Sheets that contain zirconium, band gap and electron affinity

The band gap and electron affinity in this table come from HSE06 calculations in VASP and cover 6 sheets that contain zirconium. Before these calculations, the structures had been relaxed with r2SCAN+D3(BJ).

| crystal | form | band gap (eV) | electron affinity (eV) |
|---|---|---|---|
| ZrNCl | 2 layers | 2.824 | 4.4 |
| ZrHf2Se4S2 | single layer | 1.486 | 4.8 |
| ZrHfS4 | 3 layers | 1.943 | 5.0 |
| ZrHf2TiS8 | 2 layers | 1.532 | 5.3 |
| ZrSn3Se8 | 2 layers | 0.953 | 5.7 |
| ZrSnS4 | 3 layers | 1.063 | 6.1 |

The largest electron affinity in the table belongs to ZrSnS4 (6.1 eV), the smallest to ZrNCl (4.4 eV). As a rule, the larger the band gap, the smaller the electron affinity, although the trend is not strict. One case against the trend: for ZrHfS4 the band gap is 1.943 eV and the electron affinity is 5.0 eV, for ZrHf2Se4S2 the band gap is 1.486 eV and the electron affinity is 4.8 eV. The larger band gap here comes with the larger electron affinity.